### Computed work function, surface energy and mean nearest-neighbour distance for a set of films that contain nickel

The table below summarises the work function, surface energy and mean nearest-neighbour distance of 9 films that contain nickel. All values were obtained from r2SCAN calculations performed in VASP.

| crystal | crystal structure | film | work function (eV) | surface energy (J/m²) | mean nearest-neighbour distance (Å) |
|---|---|---|---|---|---|
| NiCu5(100) | C2/m | 15.0 Å | 4.4 | 1.82 | 2.47 |
| TiNiSi4(101) | P4/mmm | 12.6 Å | 5.0 | 1.49 | 2.36 |
| CoNiGe2(010) | Pmn2_1 | 10.6 Å | 4.8 | 2.39 | 2.33 |
| NiSi(010) | Pmmn | 8.1 Å | 4.9 | 1.76 | 2.30 |
| LaNiBN(100) | P4/nmm | 3.7 Å | 2.7 | 1.56 | 1.83 |
| TiNiGe(010) | Pnma | 3.8 Å | 4.4 | 2.00 | 2.36 |
| NiGe(010) | Pnma | 6.9 Å | 4.7 | 1.61 | 2.32 |
| CoNiPdSi6(100) | Imm2 | 3.8 Å | 4.6 | 1.37 | 2.31 |
| Ni3Sn2Bi2(001) | C2/m | 5.2 Å | 4.2 | 0.24 | 2.58 |

Ni3Sn2Bi2(001) shows the largest mean nearest-neighbour distance of the set (2.58 Å). At the other end lies LaNiBN(100), with 1.83 Å. Comparison of the mean nearest-neighbour distance with the work function reveals no consistent trend across these crystals.